Outward shift of the neighbours, defect formation energy, maximum shift of a host atom and gap between filled and empty levels of point defects in crystals that contain cadmium

We calculated the outward shift of the neighbours, defect formation energy, maximum shift of a host atom and gap between filled and empty levels of 10 point defects in crystals that contain cadmium with LDA, using CP2K, and collected the results in the table.

| crystal | crystal structure | defect | mean outward shift of neighbours (Å) | defect formation energy (eV) | max. shift of a host atom (Å) | gap between filled and empty levels (eV) |
|---|---|---|---|---|---|---|
| Cd2TeSe | C222 | Se vacancy (site 2 of 2), cell of 23 atoms | −0.29 | 2.744 | 0.832 | 0.85 |
| Ga2Cd3O6 | R3m | O vacancy (site 2 of 6), cell of 32 atoms | −0.30 | 1.844 | 0.306 | 0.51 |
| CdPbTeSe | R3m | Pb vacancy, +3% biaxial strain in the (0001) plane, cell of 27 atoms | 0.16 | 1.571 | 0.282 | 0.00 |
| Zn5Cd5Te8S2 | Cm | Cd vacancy (site 4 of 5), cell of 39 atoms | −0.28 | 1.966 | 0.352 | 0.00 |
| Cd4Hg2Se3S3 | Cm | Cd vacancy (site 4 of 4), cell of 23 atoms | −0.23 | 3.233 | 0.295 | 0.00 |
| Cd2SeS | I-42d | Se-on-S antisite, cell of 40 atoms | 0.08 | 0.293 | 0.082 | 0.58 |
| CaCdO2 | P4/mmm | Cd-on-Ca antisite, cell of 32 atoms | 0.01 | 4.222 | 0.022 | 0.28 |
| Cd4Te3Se | R3m | Cd vacancy (site 1 of 2), −3% biaxial strain in the (111) plane, cell of 31 atoms | −0.34 | 1.613 | 0.390 | 0.00 |
| TiCdSb2S6 | R3 | Sb vacancy (site 2 of 2), cell of 29 atoms | −0.02 | 2.247 | 0.261 | 0.00 |
| Cd4Te2SeS | Pmm2 | Se-on-Te antisite, cell of 32 atoms | −0.13 | −0.361 | 0.142 | 0.32 |

Compare the defect formation energy and gap between filled and empty levels columns: no clear pattern links them.

The defects are neutral, and their energies are for atoms exchanged with the pure elements.